This page collects calculated ionisation energy, band gap and electron affinity for 10 films that contain selenium. The calculations used rSCAN in VASP. Structure relaxation was done separately, with r2SCAN.

```
crystal            crystal structure    film  ionisation energy (eV)  band gap (eV)  electron affinity (eV)
KHgSe(001)                      C2/m  21.7 Å                    3.47          1.001                     2.5
ZnCu2GeSe2S2(110)             Pmn2_1  10.0 Å                    5.11          1.262                     3.8
Sc2Ge2Te4Se(010)                  Cm  11.5 Å                    5.16          1.322                     3.8
CdPbSe2(10-10)                P6_3mc   3.7 Å                    5.34          1.511                     3.8
BeCd4Te3Se2(010)                  Cm   8.7 Å                    5.83          1.972                     3.9
Zn3TeSeS(100)                   Imm2   8.1 Å                    5.60          1.976                     3.6
Mg5Te3Se2(100)                  C2/m   9.2 Å                    5.47          2.039                     3.4
BeSe(110)                zinc blende   9.2 Å                    6.31          2.714                     3.6
MgSe(110)                zinc blende  12.6 Å                    6.55          3.302                     3.2
Mg3Se2S(11-20)                  P3m1   8.3 Å                    6.55          3.432                     3.1
```

The band gap tends to follow the ionisation energy. Higher values of one mostly come with higher values of the other. BeCd4Te3Se2(010) breaks the pattern when set beside Mg5Te3Se2(100). Its ionisation energy is higher (5.83 eV against 5.47 eV). Its band gap, however, is smaller (1.972 eV against 2.039 eV). The 3 crystals that contain magnesium have a mean band gap of 2.924 eV. The others average 1.680 eV. The largest band gap in the table belongs to Mg3Se2S(11-20), at 3.432 eV. The smallest belongs to KHgSe(001), at 1.001 eV.